**Calculated formation energy, density and shear modulus of crystals that contain aluminium**

I used UPET with PET-OMat-S to calculate the formation energy, density and shear modulus for 12 crystals that contain aluminium. The table gives the values I obtained. The column with the mean atomic mass only depends on the formula, so it is not a calculated result.

```
crystal,mean atomic mass (u),formation energy (eV/atom),density (g/cm³),shear modulus (GPa)
AlAg7 (Fm-3m),97.8,-0.04,9.287,25.16
AlFe3Co4 (Im-3m),53.8,-0.19,7.717,88.38
Al2NiCu5 (Pn-3m),53.8,-0.22,7.336,39.24
AlGa6Sb3As4 (R3m),79.3,-0.24,4.996,32.25
Ta2AlC3 (Cmcm),70.8,-0.32,10.859,192.30
AlGaAg2Te4 (Pc),102.9,-0.33,5.408,16.02
Ti4TaNb2Al9 (Pmmm),50.1,-0.34,5.073,51.45
GdAlCu (P6_3/mmc),82.6,-0.37,6.750,31.73
Al4SbAsP2 (Cm),45.8,-0.43,3.225,38.93
Al2Ga2InP5 (I-4m2),46.3,-0.45,3.511,43.65
ScAl2GaInN5 (Cm),35.3,-0.95,4.657,76.98
AlN (P6_3/mmc),20.5,-1.35,3.429,119.25
```

The shear modulus ranges from 16.02 GPa for AlGaAg2Te4 to 192.30 GPa for Ta2AlC3. The shear modulus and the mean atomic mass mostly move in opposite directions: when the shear modulus is higher, the mean atomic mass is usually lower. For Ta2AlC3 and Al4SbAsP2, the relation is reversed. The shear modulus of Ta2AlC3 is higher (192.30 GPa against 38.93 GPa), but its mean atomic mass is higher (70.8 u against 45.8 u).